**Volume per atom, minimum direct gap and density for crystals that contain niobium**

The values in the table are not measured but calculated: volume per atom, minimum direct gap and density for 14 crystals that contain niobium, obtained with BLYP in SIESTA 5.4.2. Keep in mind that the mean atomic mass needs no calculation of this kind, since the formula alone fixes it.

\begin{tabular}{lrrrr}
\hline
crystal & mean atomic mass (u) & volume per atom (Å³) & minimum direct gap (eV) & density (g/cm³) \\
\hline
MgNb2Pb3O9 (P-3m1) & 65.05 & 13.968 & 2.75 & 7.7 \\
Ba2LaNbO6 (Fm-3m) & 60.25 & 17.350 & 2.93 & 5.8 \\
Ba2YNbO6 (Fm-3m) & 55.25 & 15.983 & 2.85 & 5.7 \\
Ba3MgNb2O9 (P-3m1) & 51.07 & 14.590 & 2.80 & 5.8 \\
TaNbO5 (Pm) & 50.55 & 14.482 & 2.18 & 5.8 \\
AgNbO3 (cubic perovskite) & 49.75 & 13.103 & 1.55 & 6.3 \\
LiNb2AgO6 (R3) & 39.66 & 12.501 & 2.35 & 5.3 \\
Nb2O5 (Pmmn) & 37.97 & 14.754 & 2.61 & 4.3 \\
Nb2O5 (C2/m) & 37.97 & 14.756 & 2.57 & 4.3 \\
KNbO3 (cubic perovskite) & 36.00 & 13.440 & 2.07 & 4.4 \\
KLiNb2O6 (R3) & 32.78 & 13.413 & 2.58 & 4.1 \\
NaNbO3 (cubic perovskite) & 32.78 & 12.920 & 2.31 & 4.2 \\
NaLiNb2O6 (R3) & 31.17 & 12.172 & 3.07 & 4.3 \\
LiNbO3 (cubic perovskite) & 29.57 & 12.716 & 2.39 & 3.9 \\
\hline
\end{tabular}

If we order the crystals by mean atomic mass, the volume per atom mostly increases along the list as well. Not every pair follows this. Although MgNb2Pb3O9 has a higher mean atomic mass than Nb2O5 (C2/m) (65.05 u against 37.97 u), its volume per atom is smaller (13.968 Å³ against 14.756 Å³). The volume per atom ranges from 12.172 Å³ for NaLiNb2O6 up to 17.350 Å³ for Ba2LaNbO6. The 3 crystals that contain barium have a mean volume per atom of 15.974 Å³. The others have a mean of 13.475 Å³.